For 13 crystals that contain nickel, we calculated the elastic constant C33, elastic constant C44 and shear modulus with MACE-MPA-0, using MACE, and collect the results in the following table.

| crystal | structure | C33 (GPa) | C44 (GPa) | shear modulus (GPa) |
|---|---|---|---|---|
| FeNi4Ir2Ge | P4/mmm | 331 | 124.24 | 89.0 |
| NiCu3Ru | I4mm | 193 | 101.37 | 61.5 |
| CoNi2Cu4Pt | P4/mmm | 215 | 99.45 | 64.7 |
| FeNi4Au2 | R-3m | 251 | 56.24 | 56.3 |
| Al2CoNi | P3m1 | 293 | 55.98 | 57.9 |
| TiGaNiCu | P4mm | 181 | 55.50 | 33.2 |
| Zn5Cd2Ni5 | P-3m1 | 169 | 39.24 | 42.3 |
| Ti2NiMo | P4/mmm | 202 | 35.47 | 42.6 |
| Fe7Ni2 | P-31m | 262 | 31.26 | 30.0 |
| NiPdRuSi6 | P3m1 | 198 | 28.69 | 19.1 |
| InNiAg | P3m1 | 144 | 24.53 | 23.9 |
| LaNiBP | P4/nmm | 151 | 19.72 | 38.0 |
| GaNi3Bi | P-6m2 | 222 | 18.94 | 31.0 |

- In most cases, a higher elastic constant C44 goes together with a higher shear modulus.
- Fe7Ni2 is an exception to this trend: its elastic constant C44 is higher than that of LaNiBP (31.26 GPa against 19.72 GPa), yet its shear modulus is lower (30.0 GPa against 38.0 GPa).
- The comparison of NiPdRuSi6 with GaNi3Bi gives a further counterexample. The elastic constant C44 is higher for NiPdRuSi6 (28.69 GPa) than for GaNi3Bi (18.94 GPa), while the shear modulus is lower for NiPdRuSi6 (19.1 GPa) than for GaNi3Bi (31.0 GPa).
- The mean elastic constant C44 is 85.44 GPa for the 3 crystals that contain copper and 43.43 GPa for all other entries.